**Computed change in volume per atom and density of states near the Fermi level for point defects in crystals that contain carbon**

The table lists the change in volume per atom and density of states near the Fermi level of 18 point defects in crystals that contain carbon, calculated with LDA in CP2K.

| crystal | crystal structure | defect | change in volume (%) | DOS within 0.4 eV of the Fermi level (states/eV per atom) |
|---|---|---|---|---|
| Si4C | I-4m2 | 6.25% Sb | 2.9 | 0.147 |
| V2AlC | P6_3/mmc | 25% Zn | -0.1 | 0.533 |
| Si4GeC | P3m1 | As-doped, cell of 24 atoms | 1.1 | 0.126 |
| Ti3GeC2 | P6_3/mmc | 8.33% B | 0.7 | 0.278 |
| Si3C2 | R3m | 6.25% B | 1.2 | 0.168 |
| Si3Ge2C | P3m1 | 16.7% Ga, +2.25% biaxial strain in the (0001) plane | 1.5 | 0.203 |
| ZrTiCN | R3m | 25% Sn | 3.5 | 0.301 |
| Cr2AlC | P6_3/mmc | 25% Ni | -0.2 | 0.619 |
| GeSn3C2 | P6_3mc | 16.7% Ga | -4.2 | 0.133 |
| Si2Ge5C | P3m1 | 5% In | 1.3 | 0.115 |
| SiGePbC | P3m1 | 11.1% Sb | 2.0 | 0.148 |
| V2SiC | R-3m | 25% N | -0.5 | 0.913 |
| Si5Ge2SnC2 | R3m | 16.7% B | 0.8 | 0.165 |
| ZrTi2C | P6_3/mmc | 25% P | 4.1 | 0.867 |
| Ti5CN4 | R-3m | 20% Zr | 5.4 | 0.344 |
| Ti2C | Fd-3m | 25% B | 2.1 | 0.583 |
| Si3Ge2SnC2 | Pmm2 | 12.5% Bi, +3% biaxial strain in the (001) plane | 2.3 | 0.226 |
| Si3Ge4C | P3m1 | Sn-doped, cell of 32 atoms | 1.9 | 0.109 |

In terms of change in volume per atom, Ti5CN4 with 20% Zr (5.4 %) and GeSn3C2 with 16.7% Ga (-4.2 %) mark the two ends of the range. For these crystals, density of states near the Fermi level and change in volume per atom vary largely independently of one another. The 5 crystals that contain titanium have a mean change in volume per atom of 3.2 %, compared with 0.8 % for the rest.